The 10 crystals of space group P3m1 in the table below are compared by their maximum zone-centre phonon frequency without LO shift and minimum optical phonon frequency, which were computed with UPET at the PET-OMat-S+D3(BJ) level. Unlike the other columns, the mean atomic mass was not calculated but taken from the formula of each crystal.

```
crystal	max. phonon at Γ, no LO shift (cm⁻¹)	mean atomic mass (u)	min. optical phonon at Γ (cm⁻¹)
AgAuBr2	143.13	116.16	-65.4
Ca2PI	260.83	59.51	58.9
In3AsP2	320.82	80.22	39.8
Zn2BrCl3	267.71	52.84	24.7
CdHgSeS	246.13	106.01	28.2
WMoTe2S2	426.11	99.85	30.9
ZnGeN2	755.11	41.51	120.1
AlB2SbP2	721.63	38.72	93.1
BaBeSe2	498.33	76.07	19.1
Zn2SeS	331.95	60.45	43.4
```

The minimum optical phonon frequency ranges from -65.4 cm⁻¹ for AgAuBr2, which has the lowest minimum optical phonon frequency, up to 120.1 cm⁻¹ for ZnGeN2, which has the highest minimum optical phonon frequency. There is a tendency in the table for a higher mean atomic mass to go together with a lower minimum optical phonon frequency, even if not every crystal fits it. When In3AsP2 and Zn2BrCl3 are compared, the tendency is reversed: In3AsP2 has the higher mean atomic mass, 80.22 u against 52.84 u, yet its minimum optical phonon frequency is higher, 39.8 cm⁻¹ against 24.7 cm⁻¹.

One thing to keep in mind when reading the table is that negative frequencies are really imaginary ones, so a structure that has them is not stable as it stands.